**Computed lattice parameter a, lattice parameter b and density: crystals of space group Pmmn that contain antimony**

For this exercise we took 6 crystals of space group Pmmn that contain antimony and calculated their lattice parameter a, lattice parameter b and density with PET-OMAD-S, using UPET. The results are in the table.

| crystal | a (Å) | b (Å) | density (g/cm³) |
|---|---|---|---|
| InSb | 5.5413 | 6.01 | 7.4 |
| Ag3Sb | 4.7805 | 5.96 | 9.9 |
| Ni3Sb | 4.2185 | 5.24 | 10.0 |
| CdSnSbI | 4.1840 | 4.27 | 6.8 |
| CdSnSbBr | 4.1104 | 4.26 | 6.6 |
| CdSnSbCl | 4.0710 | 4.23 | 6.2 |

Looking down the lattice parameter b column, we found the largest value for InSb (6.01 Å) and the smallest for CdSnSbCl (4.23 Å). In this table, the crystals stood in the same order whether we sorted by lattice parameter a or by lattice parameter b. No crystal broke the pattern. In the series CdSnSbCl 4.23 Å, CdSnSbBr 4.26 Å, CdSnSbI 4.27 Å, only one element changed, each time to the next one down the same group. Each step raised the lattice parameter b.